### Screening of crystals that contain tin by bulk modulus, transverse speed of sound, formation energy and volume per atom

Using the unnamed code with PBEsol, we computed the bulk modulus, transverse speed of sound, formation energy and volume per atom for a set of 14 crystals that contain tin, listed in the table that follows.

```
crystal          structure  bulk modulus (GPa)  transverse speed of sound (km/s)  formation energy (eV/atom)  volume per atom (Å³)
SnSiO4                Pnc2              214.81                             3.814                       -2.13                  9.78
Sn2As2O7             Fd-3m              170.06                             3.496                       -1.17                 12.16
Mg4SiGeSn2N8            P1              143.55                             4.023                       -0.67                 12.54
WSnO5                   Cm              131.56                             2.970                       -1.85                 12.74
V6SnSb                Pm-3              184.50                             2.956                       -0.19                 14.58
Si8SnC3                 Cm              126.67                             5.050                        0.15                 15.49
NiIrSn4             P4/mmm              111.15                             2.007                       -0.27                 20.51
Cd2SnS3              P-3m1               75.61                             2.308                       -0.53                 20.97
MgZnSn        half-Heusler               55.09                             2.161                       -0.12                 21.44
Sn4S5                 I4/m               53.16                             2.090                       -0.43                 23.82
Sn3PbSeS3           P4/mmm               60.54                             2.262                       -0.46                 24.88
GeSn3S8                 C2               14.33                             1.524                       -0.33                 26.73
Sn4Te2SeS             P2/m               52.29                             2.222                       -0.36                 27.86
GeSn2Te3Se              Cm               35.23                             1.531                       -0.19                 29.16
```

The transverse speed of sound spans from 1.524 km/s for GeSn3S8 up to 5.050 km/s for Si8SnC3. Crystals with a higher bulk modulus mostly have a higher transverse speed of sound as well, though the trend is not strict. Not every crystal fits, though. V6SnSb has a bulk modulus of 184.50 GPa against 126.67 GPa for Si8SnC3, but its transverse speed of sound, at 2.956 km/s, is lower than the 5.050 km/s of Si8SnC3. Of all the crystals, 3 contain silicon. Their mean transverse speed of sound is 4.296 km/s, against 2.321 km/s for the remaining ones.